Using PBE0@PBE in GPAW, the minimum direct gap, electron affinity and ionisation energy were calculated for 7 films with (10-10) faces that contain sulfur, and the results are tabulated below. Before the calculations, the structures were relaxed using PBEsol.

| crystal | crystal structure | film | minimum direct gap (eV) | electron affinity (eV) | ionisation energy (eV) |
|---|---|---|---|---|---|
| MgS(10-10) | P6_3mc | 6.9 Å | 4.850 | 2.5 | 7.3 |
| NaS(10-10) | P-62m | 11.0 Å | 2.879 | 2.6 | 4.7 |
| ZnS(10-10) | wurtzite | 6.6 Å | 4.335 | 2.8 | 7.2 |
| CdS(10-10) | wurtzite | 3.6 Å | 3.655 | 3.1 | 6.7 |
| Zn2SeS(10-10) | P6_3mc | 6.7 Å | 3.613 | 3.1 | 6.7 |
| CdPbS2(10-10) | R-3m | 5.8 Å | 2.590 | 3.3 | 5.8 |
| Cd4Se3S(10-10) | – | 15 Å, S at the surface | 2.569 | 4.2 | 6.7 |

Of all the entries, Cd4Se3S(10-10) has the largest electron affinity, at 4.2 eV. The smallest electron affinity, 2.5 eV, is found for MgS(10-10). Where the minimum direct gap is larger, the electron affinity is mostly smaller. For CdS(10-10) and NaS(10-10) the order is different: CdS(10-10) has the larger minimum direct gap (3.655 eV versus 2.879 eV), while its electron affinity (3.1 eV) is larger than that of NaS(10-10) (2.6 eV).